Comparison of sheets that contain germanium by energy above the bulk, layer spacing and mean nearest-neighbour distance

Runs with r2SCAN+D3(BJ) in GPAW give the energy above the bulk, layer spacing and mean nearest-neighbour distance of 11 sheets that contain germanium shown below.

```
crystal         form  energy above the bulk (J/m²)  layer spacing (Å)  mean nearest-neighbour distance (Å)
Si3GeC2O4   2 layers                         0.474               6.15                                1.723
GeAsSe      3 layers                         0.310               5.99                                2.391
CdGeBr6     2 layers                         0.199               6.15                                2.531
GeSnBi4Se8  2 layers                         0.348              13.53                                2.817
GeS2        2 layers                         0.300               5.55                                2.236
GeTeSe      2 layers                         0.356               6.59                                2.645
GeSeS       3 layers                         0.340               6.02                                2.463
GeSn3Se8    2 layers                         0.314               6.22                                2.644
Ge2CO2      2 layers                         0.470               6.11                                1.833
GeSn2Se6    2 layers                         0.305               6.23                                2.627
GeSnSe3S    2 layers                         0.318               6.11                                2.539
```

Crystals with a larger layer spacing tend to have a larger mean nearest-neighbour distance as well. Exceptions exist, among them Si3GeC2O4 and GeSeS. The layer spacing of Si3GeC2O4 is larger (6.15 Å versus 6.02 Å), while its mean nearest-neighbour distance is smaller (1.723 Å versus 2.463 Å).